Below are calculated values of the minimum direct gap, density and volume per atom for 12 crystals of three elements. The method is rVV10, and the program is Quantum ESPRESSO. The mean atomic mass is not a result of the calculations. It follows from the formula.

| crystal | minimum direct gap (eV) | density (g/cm³) | mean atomic mass (u) | volume per atom (Å³) |
|---|---|---|---|---|
| TiSi2O6 (C222) | 4.149 | 2.31 | 22.2 | 15.99 |
| AlB2N3 (Fmm2) | 3.635 | 2.40 | 15.1 | 10.47 |
| MgZnCl4 (P2/m) | 3.874 | 2.92 | 38.6 | 21.93 |
| ZnCdCl4 (P2/m) | 3.285 | 3.77 | 53.3 | 23.44 |
| ZrNCl (Pmmn) | 1.851 | 3.93 | 46.9 | 19.84 |
| AlGa2As3 (P3m1) | 0.265 | 4.49 | 65.2 | 24.09 |
| In2ICl (Amm2) | 1.253 | 4.71 | 98.0 | 34.54 |
| CdCO3 (R-3c) | 3.435 | 4.83 | 34.5 | 11.86 |
| ZrIN (Pmmn) | 1.285 | 5.22 | 77.4 | 24.63 |
| KTaO3 (cubic perovskite) | 2.805 | 6.83 | 53.6 | 13.03 |
| ZnPbO2 (P4mm) | 1.743 | 7.69 | 76.1 | 16.45 |
| ZnPb2F6 (I4/mmm) | 4.090 | 7.73 | 66.0 | 14.17 |

Most crystals with a higher mean atomic mass also have a larger volume per atom. The rule is not strict. ZnPb2F6 and MgZnCl4 go against this tendency. The mean atomic mass of ZnPb2F6 is higher, 66.0 u against 38.6 u. Yet its volume per atom is smaller, 14.17 Å³ against 21.93 Å³. Among the crystals, 4 contain chlorine. Their mean volume per atom is 24.94 Å³, against 16.34 Å³ for the rest. The volume per atom ranges from 10.47 Å³ for AlB2N3 to 34.54 Å³ for In2ICl.